### Effective hole mass and formation energy of crystals that contain aluminium

Using Quantum ESPRESSO at the PBEsol level, the effective hole mass and formation energy were computed for 13 crystals that contain aluminium, and the table below reports them.

```
crystal       structure  hole mass (mₑ)  formation energy (eV/atom)
AlGaIn4As2P4       C222             0.1                       -0.27
AlIn4P5             R3m             0.2                       -0.27
AlGa2In2P5           Cm             0.2                       -0.35
Al4GaIn5P10          Pm             0.2                       -0.35
AlGa3P4           I-42m             0.2                       -0.45
Zn2AlInP2S2         R3m             0.3                       -0.57
Al4GaInP6            Cm             0.3                       -0.48
Al3GaB2P6          P31m             0.4                       -0.33
Sc4Al3N7             Cm             0.4                       -1.68
Al5Ga3N8             Cm             0.6                       -1.16
BaZrAl2O6         I-42m             1.0                       -3.00
Y2ScAl2N5           R3m             2.3                       -1.38
ScAlCu2O4          P312             3.6                       -2.24
```

Among all entries, ScAlCu2O4 shows the largest effective hole mass and AlGaIn4As2P4 the smallest effective hole mass, with values of 3.6 mₑ and 0.1 mₑ respectively. The two properties tend to move in opposite directions: where the formation energy is higher, the effective hole mass is usually smaller. A counterexample appears with Al3GaB2P6 and AlGa3P4: with -0.33 eV/atom against -0.45 eV/atom, Al3GaB2P6 has the higher formation energy, and still its effective hole mass is larger, at 0.4 mₑ compared with 0.2 mₑ. The 3 crystals that contain scandium have a mean effective hole mass of 2.1 mₑ, while the remaining crystals average 0.3 mₑ.